For 9 crystals that contain calcium, the band gaps were obtained from HSE06 calculations in VASP and are collected in the following table. The crystal structures had been relaxed beforehand with r2SCAN. The values of the mean atomic mass follow from the formula of each crystal and are not computed quantities.

| crystal | structure | band gap (eV) | mean atomic mass (u) |
|---|---|---|---|
| CaSnO3 | cubic perovskite | 3.5 | 41.36 |
| CaC2 | I4/mmm | 2.6 | 21.37 |
| Ca4AgAuO6 | C2/m | 0.0 | 46.76 |
| CaSiAsP | I2_12_12_1 | 1.8 | 43.51 |
| SrCaSb | I4/mmm | 0.6 | 83.15 |
| Sr2CaTe3 | P-3m1 | 2.4 | 99.69 |
| CaZrO3 | cubic perovskite | 4.9 | 35.86 |
| CaHF | P4/nmm | 3.8 | 20.03 |
| SrCaPCl | P4/mmm | 0.9 | 48.53 |

A tendency for the band gap to be smaller in crystals whose mean atomic mass is higher can be seen in the table. This tendency does not hold for Sr2CaTe3 and Ca4AgAuO6. Although Sr2CaTe3 has the higher mean atomic mass of the two (99.69 u against 46.76 u), its band gap, 2.4 eV, is larger than that of Ca4AgAuO6, 0.0 eV. The mean band gap amounts to 1.3 eV for the 3 crystals that contain strontium and to 2.8 eV for the others.